Below are 8 crystals of two elements. Their refractive index at 193 nm, reflectance at 589 nm, extinction coefficient at 193 nm and extinction coefficient at 589 nm were computed at the LDA level with Elk. The crystal structures were relaxed beforehand with r2SCAN.

| crystal | structure | refractive index at 193 nm | reflectance at 589 nm (%) | extinction coefficient at 193 nm | extinction coefficient at 589 nm |
|---|---|---|---|---|---|
| TiIr | CsCl type | 1.1 | 47 | 2.5 | 2.3 |
| InTe | I4/mcm | 0.8 | 50 | 2.0 | 2.0 |
| Hf5Si3 | P6_3/mcm | 2.1 | 52 | 2.7 | 3.0 |
| W2Si | P-31m | 1.3 | 54 | 2.8 | 2.8 |
| TaAg | CsCl type | 2.0 | 54 | 2.5 | 3.1 |
| MoSi2 | P6_222 | 2.1 | 54 | 3.7 | 2.8 |
| Ti5Si3 | P6_3/mcm | 2.1 | 55 | 2.5 | 3.3 |
| MoGe2 | P6_222 | 1.6 | 59 | 3.6 | 3.5 |

For MoGe2 the extinction coefficient at 589 nm is 3.5, the highest value in the table. For InTe it is 2.0, the lowest value. A tendency appears when we sort by the extinction coefficient at 589 nm. As the extinction coefficient at 589 nm becomes higher, the reflectance at 589 nm mostly becomes higher. An exception to the trend: Hf5Si3 has a higher extinction coefficient at 589 nm than W2Si (3.0 against 2.8), but a lower reflectance at 589 nm (52 % against 54 %).